Table of lattice parameter a, static permittivity, band gap and maximum zone-centre phonon frequency without LO shift for crystals of space group I-42m that contain sulfur

The values in this table are lattice parameter a, static permittivity, band gap and maximum zone-centre phonon frequency without LO shift for 16 crystals of space group I-42m that contain sulfur, calculated in the unnamed plane-wave code at the r2SCAN level.

| crystal | a (Å) | static relative permittivity | band gap (eV) | max. phonon at Γ, no LO shift (cm⁻¹) |
|---|---|---|---|---|
| Be2AlCuS4 | 5.054 | 7.8 | 2.6 | 565.55 |
| Be2GaCuS4 | 5.076 | 8.4 | 2.5 | 557.48 |
| Be2InCuS4 | 5.143 | 9.0 | 2.1 | 547.13 |
| BaNa2SiS4 | 7.064 | 9.4 | 3.3 | 503.69 |
| MgCu2SiS4 | 5.391 | 8.2 | 2.1 | 503.15 |
| BeCd3S4 | 5.633 | 9.1 | 2.1 | 485.89 |
| AlGaCu2S4 | 5.249 | 8.8 | 1.3 | 446.75 |
| ScGaCu2S4 | 5.493 | 10.3 | 1.3 | 372.60 |
| HfZnCu2S4 | 5.451 | 10.1 | 1.5 | 372.56 |
| LiMg2InS4 | 5.692 | 6.8 | 3.3 | 365.41 |
| KMg2GaS4 | 6.477 | 7.6 | 3.4 | 359.97 |
| LiMg2GaS4 | 5.647 | 6.7 | 3.9 | 356.33 |
| Mg2GaAgS4 | 5.738 | 7.3 | 2.6 | 355.69 |
| Zn2GaCuS4 | 5.357 | 9.0 | 1.7 | 354.07 |
| Mg2InAgS4 | 5.798 | 7.5 | 2.2 | 343.96 |
| KMg2InS4 | 6.531 | 7.4 | 2.9 | 332.96 |

Crystals with a larger band gap tend to have a lower static permittivity, though this is a tendency rather than a strict rule. The trend does not hold everywhere. BaNa2SiS4 has a larger band gap than MgCu2SiS4 (3.3 eV vs. 2.1 eV), and still its static permittivity (9.4) is higher than that of MgCu2SiS4 (8.2). The mean static permittivity is 7.4 for the 7 crystals that contain magnesium and 9.1 for all the others.